## Screening results: formation energy, volume per atom, maximum atomic spin moment and band gap on the k-point mesh for crystals of four elements

For this screening we calculated the formation energy, volume per atom, maximum atomic spin moment and band gap on the k-point mesh of 13 crystals of four elements using PBE+U as implemented in VASP, and the results are collected in the table. Zero stands for any gap under 0.1 eV.

| crystal | formation energy (eV/atom) | volume per atom (Å³) | max. spin moment of an atom (μB) | gap on the k-point mesh (eV) |
|---|---|---|---|---|
| BaSrNi3F10 (C2/m) | -3.08 | 13.33 | 1.8 | 5.6 |
| NaVCdF6 (P-31c) | -2.95 | 13.99 | 1.9 | 2.6 |
| LiVOF2 (C2/c) | -2.98 | 11.42 | 1.9 | 2.2 |
| La3MnNiO8 (Cmcm) | -2.79 | 15.13 | 2.0 | 0.9 |
| Na6CrNi5O12 (P-1) | -1.50 | 10.33 | 2.4 | 0.2 |
| V2CoNi2O8 (Cmce) | -1.89 | 11.24 | 2.7 | 2.5 |
| CaMgCoF6 (P-31c) | -3.49 | 13.22 | 2.8 | 3.6 |
| V4FeCoO8 (I-4m2) | -2.25 | 11.33 | 3.7 | 1.1 |
| VFeAu2F7 (Imma) | -2.02 | 14.84 | 3.8 | 0.5 |
| LiMnCoO3 (P-1) | -1.67 | 10.11 | 3.9 | 1.2 |
| MnCd2WO6 (Fm-3m) | -1.64 | 12.79 | 4.4 | 0.0 |
| GdAlGa6Ag3 (R-3c) | -0.18 | 19.07 | 6.9 | 0.0 |
| GdFeCo3C (P6/mmm) | -0.16 | 12.35 | 7.0 | 0.0 |

Splitting the table helps here: crystals that contain fluorine (5 of them) average 2.9 eV in band gap on the k-point mesh, the remaining ones 0.7 eV. As a rule, though not without exceptions, a crystal with a larger band gap on the k-point mesh in this table has a lower formation energy. Compare V2CoNi2O8 with La3MnNiO8: the band gap on the k-point mesh is larger for V2CoNi2O8 (2.5 eV against 0.9 eV), while the formation energy is higher (-1.89 eV/atom against -2.79 eV/atom).